**Table of volume per atom, band gap and density for crystals that contain bromine**

The volume per atom, band gap and density of 8 crystals that contain bromine are tabulated below. I obtained them from calculations with LDA, carried out in CP2K 2026.2. With LDA, calculated band gaps usually come out below the measured ones. LDA usually gives volumes slightly smaller than measured, and so densities slightly too high.

| crystal | structure | volume per atom (Å³) | band gap (eV) | density (g/cm³) |
|---|---|---|---|---|
| Cs2NaLaBr2Cl4 | P4/mmm | 34.1 | 2.593 | 3.5 |
| CsBr | rock salt | 44.1 | 4.370 | 4.0 |
| RbGeBr3 | cubic perovskite | 31.0 | 0.196 | 4.3 |
| KAgBr2 | P-3m1 | 26.8 | 2.001 | 4.7 |
| LaZrBr2 | R3m | 27.9 | 0.000 | 5.8 |
| Cu2IBr | P3m1 | 23.8 | 0.510 | 5.8 |
| Mn2SbBr | R3m | 21.2 | 0.000 | 6.1 |
| Hg2SbBr | R3m | 33.7 | 0.000 | 7.4 |

Crystals with a larger band gap tend to have a lower density, though not in every case. An example against the trend: CsBr has a larger band gap than Cs2NaLaBr2Cl4, 4.370 eV compared with 2.593 eV, and still a higher density, 4.0 g/cm³ compared with 3.5 g/cm³.